So far, 9 crystals with the zinc-blende structure have been calculated with MACE-MPA-0 in MACE 0.3.16, and their bulk modulus, lattice parameter a and transverse speed of sound are listed in the table.

```
crystal  bulk modulus (GPa)  a (Å)  transverse speed of sound (km/s)
CdS                   51.40   5.95                               1.8
CdTe                  32.97   6.65                               1.5
MgTe                  36.08   6.49                               1.8
CdO                   89.21   5.15                               1.7
AlSb                  53.65   6.21                               2.5
SiGe                  75.20   5.58                               3.3
ZnS                   70.89   5.45                               2.8
ZnTe                  46.18   6.21                               2.0
HgTe                  38.09   6.67                               1.4
```

In general, the bulk modulus is lower where the lattice parameter a is larger, with some exceptions. The trend does not hold for AlSb and CdS. Although AlSb has the larger lattice parameter a (6.21 Å against 5.95 Å), its bulk modulus is higher: 53.65 GPa against 51.40 GPa. Averaged over the 4 crystals that contain tellurium, the lattice parameter a is 6.50 Å, compared with 5.67 Å for all others. Going down the group in ZnTe 6.21 Å, CdTe 6.65 Å, HgTe 6.67 Å, the lattice parameter a increases every time. The largest lattice parameter a in the table belongs to HgTe, at 6.67 Å, and the smallest to CdO, at 5.15 Å.